The substitution energy and distance to the site's neighbours below were calculated for 6 silicon-doped crystals with SevenNet-l3i5, using SevenNet.

<table>
<tr><th>crystal</th><th>crystal structure</th><th>defect</th><th>substitution energy (eV)</th><th>mean distance to neighbours (Å)</th></tr>
<tr><td>Al7Ga</td><td>Cmmm</td><td>Si-doped, cell of 32 atoms</td><td>0.30</td><td>2.8484</td></tr>
<tr><td>GaBO3</td><td>R-3c</td><td>Si-doped, cell of 40 atoms</td><td>1.44</td><td>1.6804</td></tr>
<tr><td>YScAlInO6</td><td>R3</td><td>Si-doped, cell of 40 atoms</td><td>1.88</td><td>1.8549</td></tr>
<tr><td>Al2O3</td><td>R-3c</td><td>Si-doped, cell of 40 atoms</td><td>3.28</td><td>1.8592</td></tr>
<tr><td>BSb</td><td>zinc blende</td><td>Si-doped, cell of 32 atoms</td><td>0.30</td><td>2.5248</td></tr>
<tr><td>Li2Zn2AsP</td><td>R3m</td><td>Si-doped, +1.2% biaxial strain in the (0001) plane, cell of 24 atoms</td><td>1.35</td><td>2.5340</td></tr>
</table>

For the 3 crystals that contain oxygen, the mean substitution energy comes to 2.20 eV. The remaining crystals give 0.65 eV. As substitution energy rises, distance to the site's neighbours mostly falls. Compare Si-doped Al2O3 with Si-doped GaBO3. With 3.28 eV, Si-doped Al2O3 has the higher substitution energy (against 1.44 eV), yet its distance to the site's neighbours of 1.8592 Å is larger than the 1.6804 Å of Si-doped GaBO3.